Using the unnamed code with PBEsol, we calculated the density of states near the Fermi level and substitution energy of 11 germanium-doped crystals that contain aluminium. The table summarizes the values.

| crystal | crystal structure | defect | DOS within 0.4 eV of the Fermi level (states/eV per atom) | substitution energy (eV) |
|---|---|---|---|---|
| Al4PN3 | P3m1 | Ge-doped, cell of 32 atoms | 0.12 | 1.3 |
| AlGaSbP | R3m | Ge-doped, cell of 28 atoms | 0.13 | 0.8 |
| NbAl3 | I4/mmm | Ge-doped, cell of 36 atoms | 0.16 | 0.4 |
| Al5Mo | P6_322 | Ge-doped, cell of 36 atoms | 0.21 | 0.3 |
| Ta2NbAl12W | Pmmm | Ge-doped, cell of 32 atoms | 0.24 | 0.6 |
| TiNbAl6 | C2/m | Ge-doped, cell of 24 atoms | 0.28 | 0.0 |
| AlAu4 | R-3m | Ge-doped, cell of 35 atoms | 0.30 | 1.0 |
| AlPd | CsCl type | Ge-doped, cell of 32 atoms | 0.34 | 1.4 |
| Al3Ni | Cmmm | Ge-doped, cell of 32 atoms | 0.42 | 0.3 |
| Al3NiCuPt | R3m | Ge-doped, cell of 24 atoms | 0.44 | -0.8 |
| AlCo | CsCl type | Ge-doped, cell of 32 atoms | 0.57 | 0.8 |

No consistent pattern links the density of states near the Fermi level to the substitution energy here. The highest density of states near the Fermi level in the table belongs to Ge-doped AlCo (0.57 states/eV per atom), and the lowest belongs to Ge-doped Al4PN3 (0.12 states/eV per atom).

All defects considered here are neutral. Their energies refer to atoms exchanged with the pure elements.